The table lists the maximum shift of a host atom and outward shift of the neighbours of 13 tellurium vacancies, calculated with PET-OMat-S in UPET 0.3.1.

```
crystal      crystal structure                                                                                 defect  max. shift of a host atom (Å)  mean outward shift of neighbours (Å)
Pb2TeS                    R-3m                                                           Te vacancy, cell of 27 atoms                            0.3                                 0.036
Mg3Cu2As2Te             P4/mmm                                                           Te vacancy, cell of 31 atoms                            0.5                                −0.239
Zn2TeS                   P-4m2                                                           Te vacancy, cell of 31 atoms                            0.8                                −0.136
LaNdTe6                      –                            Te vacancy (next to 2 Nd and 4 Te), sheet, cell of 31 atoms                            0.1                                 0.048
Zn4CdTe4Se                 R3m                                             Te vacancy (site 2 of 4), cell of 29 atoms                            0.7                                −0.378
InBi2SbTe6                   –                                      Te vacancy (site 4 of 6), sheet, cell of 19 atoms                            0.3                                −0.056
Cd5HgTe6                  P3m1                                             Te vacancy (site 5 of 6), cell of 35 atoms                            0.9                                −0.059
MgCd3HgTe5                Imm2                                             Te vacancy (site 3 of 5), cell of 29 atoms                            0.9                                −0.165
SrTe                 rock salt                                                           Te vacancy, cell of 31 atoms                            0.0                                 0.004
Zr3Te2S                    R32                                                           Te vacancy, cell of 23 atoms                            0.1                                −0.103
BiSbTe3                      –                            Te vacancy (next to 4 Bi and 2 Sb), sheet, cell of 19 atoms                            0.3                                −0.164
Mg3Cd3Te5Se               P3m1                                             Te vacancy (site 1 of 5), cell of 35 atoms                            1.2                                −0.443
BaTiTe2H2                 Pmm2  Te vacancy (10-fold site), +0.75% biaxial strain in the (100) plane, cell of 23 atoms                            0.9                                −0.182
```

The Te vacancy in LaNdTe6 has the largest outward shift of the neighbours in the table, 0.048 Å. The smallest value, −0.443 Å, belongs to the Te vacancy in Mg3Cd3Te5Se. A larger outward shift of the neighbours tends to accompany a smaller maximum shift of a host atom, though not in every case. Contrary to this tendency, the maximum shift of a host atom of the Te vacancy in Cd5HgTe6 (0.9 Å) is larger than that of the Te vacancy in Mg3Cu2As2Te (0.5 Å), even though the outward shift of the neighbours of the Te vacancy in Cd5HgTe6 (−0.059 Å) is larger than that of the Te vacancy in Mg3Cu2As2Te (−0.239 Å). In addition, the Te vacancy in MgCd3HgTe5 has a larger outward shift of the neighbours than the Te vacancy in Zn4CdTe4Se (−0.165 Å and −0.378 Å, respectively) but a larger maximum shift of a host atom (0.9 Å and 0.7 Å, respectively), which constitutes a further exception. The Te vacancy in MgCd3HgTe5 and the Te vacancy in BiSbTe3 differ little in outward shift of the neighbours, −0.165 Å compared with −0.164 Å, but considerably in maximum shift of a host atom, 0.9 Å compared with 0.3 Å.